Calculated effective hole mass and minimum direct gap of crystals of space group P3m1

Ran 9 crystals of space group P3m1 in VASP with LDA. The table lists the resulting effective hole mass and minimum direct gap. Geometry came from an earlier relaxation with r2SCAN, not with the method used here. Mean atomic mass was taken from the chemical formula. No calculation involved.

| crystal | mean atomic mass (u) | hole mass (mₑ) | minimum direct gap (eV) |
|---|---|---|---|
| ZnCd7Se8 | 92.8 | 0.13 | 0.4 |
| Zn4Te2SeS | 78.5 | 0.18 | 0.3 |
| MgCd7Se8 | 90.2 | 0.18 | 0.5 |
| Zn3HgS4 | 65.6 | 0.35 | 0.7 |
| TiSiC2 | 25.0 | 0.36 | 1.0 |
| SiGeSn4O8 | 50.3 | 0.92 | 1.5 |
| ZrSiC2 | 35.8 | 1.11 | 0.9 |
| Zn4SiGeO8 | 35.0 | 1.32 | 1.9 |
| Mg4SiGeO8 | 23.3 | 3.70 | 4.0 |

Crystals with a larger minimum direct gap mostly have a larger effective hole mass too. Not without exceptions. Not all pairs follow. For ZnCd7Se8, minimum direct gap is 0.4 eV and effective hole mass is 0.13 mₑ. For Zn4Te2SeS, minimum direct gap is 0.3 eV and effective hole mass is 0.18 mₑ. So the larger minimum direct gap comes with the smaller effective hole mass here.